**A comparison of effective hole mass and minimum direct gap across crystals that contain aluminium**

Using PBE in CP2K 2026.2, I worked out the effective hole mass and minimum direct gap for 17 crystals that contain aluminium, and these calculated values make up the table below. Prior to the calculations reported here, each structure was relaxed with PBEsol. Unlike the other columns, the mean atomic mass comes straight from the formula rather than from the calculations.

| crystal | structure | mean atomic mass (u) | hole mass (mₑ) | minimum direct gap (eV) |
|---|---|---|---|---|
| Y4AlGaAs6 | P3m1 | 75.2 | 0.212 | 0.56 |
| Al2SbAs | P3m1 | 62.7 | 0.225 | 0.31 |
| Al2InAsP2 | P3m1 | 50.9 | 0.230 | 1.14 |
| AlGa4P5 | R3m | 46.1 | 0.234 | 1.82 |
| Sc4AlGaAs6 | P3m1 | 60.5 | 0.257 | 0.88 |
| Sc2AlGaN4 | P4/mmm | 30.3 | 0.268 | 0.78 |
| Al7SbAs6 | R3m | 54.3 | 0.301 | 0.86 |
| Al7As3P4 | Cm | 38.4 | 0.313 | 1.79 |
| ScAlInN3 | Imm2 | 38.1 | 0.521 | 2.08 |
| Sc2AlGaN4 | C2/m | 30.3 | 0.601 | 1.65 |
| LaYAl2O6 | Fm-3m | 37.8 | 0.783 | 3.07 |
| Al7BN8 | P3m1 | 19.5 | 0.923 | 4.08 |
| MgAl4CdO8 | F-43m | 26.6 | 1.070 | 3.64 |
| BaHfAl2O6 | R32 | 46.6 | 1.075 | 3.33 |
| Sr2TaAlO6 | P4/mmm | 47.9 | 1.320 | 1.78 |
| AlGaIn2O6 | R-3 | 42.2 | 1.441 | 2.02 |
| Al2PbO4 | Ama2 | 46.5 | 1.616 | 3.96 |

The minimum direct gap ranges from 0.31 eV for Al2SbAs up to 4.08 eV for Al7BN8. Crystals whose minimum direct gap is larger mostly turn out to have a larger effective hole mass as well.

ScAlInN3 goes against this. Its minimum direct gap is larger than that of Sr2TaAlO6 (2.08 eV against 1.78 eV), yet its effective hole mass is smaller (0.521 mₑ against 1.320 mₑ). Likewise, Al7BN8 has a larger minimum direct gap than AlGaIn2O6 (4.08 eV and 2.02 eV respectively), but the effective hole mass of Al7BN8 is smaller, with 0.923 mₑ against 1.441 mₑ. Averaged over the 6 crystals that contain arsenic, the minimum direct gap is 0.92 eV, compared with 2.56 eV for the rest. The calculations say nothing about whether all these crystals can be made, and a number of them exist only on paper.